### Crystals of space group Cm, shear modulus and transverse speed of sound

Table of shear modulus and transverse speed of sound, calculated with PET-OMAD-S in UPET 0.3.1, covering 14 crystals of space group Cm.

| crystal | shear modulus (GPa) | transverse speed of sound (km/s) |
|---|---|---|
| AlB3N4 | 212.7 | 7.89 |
| TaNbP2 | 100.4 | 3.34 |
| YSc3GaInN6 | 95.3 | 4.05 |
| InB4P5 | 92.9 | 4.93 |
| Nb2As3P | 72.8 | 3.21 |
| GaInN2 | 70.8 | 3.27 |
| Si7Ge2C | 57.6 | 4.21 |
| AlB2SbAsP | 57.2 | 3.59 |
| Al5AsP4 | 41.2 | 3.94 |
| AlGa5As6 | 35.8 | 2.67 |
| AlGa2In2As3P2 | 32.5 | 2.61 |
| AlGa2In2SbAs4 | 28.7 | 2.34 |
| ZnCd4Se5 | 16.9 | 1.74 |
| TiSn3Te3SeS4 | 16.3 | 1.75 |

Of all entries, AlB3N4 shows the highest transverse speed of sound (7.89 km/s) and ZnCd4Se5 the lowest (1.74 km/s). On the whole, crystals with a higher shear modulus also have a higher transverse speed of sound, though not without exception. Compare TaNbP2 with Si7Ge2C: TaNbP2 has the higher shear modulus (100.4 GPa against 57.6 GPa) but the lower transverse speed of sound (3.34 km/s against 4.21 km/s). A further case: shear modulus is 72.8 GPa for Nb2As3P and 41.2 GPa for Al5AsP4, so Nb2As3P has the higher shear modulus. Even so, the transverse speed of sound of Nb2As3P (3.21 km/s) is lower than that of Al5AsP4 (3.94 km/s). Mean transverse speed of sound: 5.47 km/s for the 3 crystals that contain boron, 3.01 km/s for the rest.